## Crystals that contain indium: calculated mean nearest-neighbour distance and density

The values of mean nearest-neighbour distance and density below were calculated, not measured. They cover 10 crystals that contain indium and were obtained with MACE-MPA-0 in MACE 0.3.16.

| crystal | mean nearest-neighbour distance (Å) | density (g/cm³) |
|---|---|---|
| GaInN2 (Pmn2_1) | 2.0110 | 6.428 |
| Ga5InN6 (P2/m) | 2.0352 | 7.069 |
| Y2Sc4AlGa3In2N12 (C2) | 2.1488 | 5.873 |
| YGaInN3 (C2/m) | 2.1879 | 6.858 |
| YSc2In2N5 (Cm) | 2.2756 | 6.224 |
| LaYIn2O6 (P3m1) | 2.2899 | 6.562 |
| AlInS3 (C2/m) | 2.4166 | 3.678 |
| Ga2InAs3 (P3m1) | 2.5166 | 5.153 |
| AlIn2BSb4 (Cm) | 2.5434 | 5.245 |
| Mn2In8NiCu (P422) | 2.7816 | 7.824 |

The highest density belongs to Mn2In8NiCu. The lowest belongs to AlInS3. In these data, the density does not follow the mean nearest-neighbour distance in any clear way. The mean density is 4.932 g/cm³ among the 3 crystals that contain aluminium. It is 6.588 g/cm³ among the others.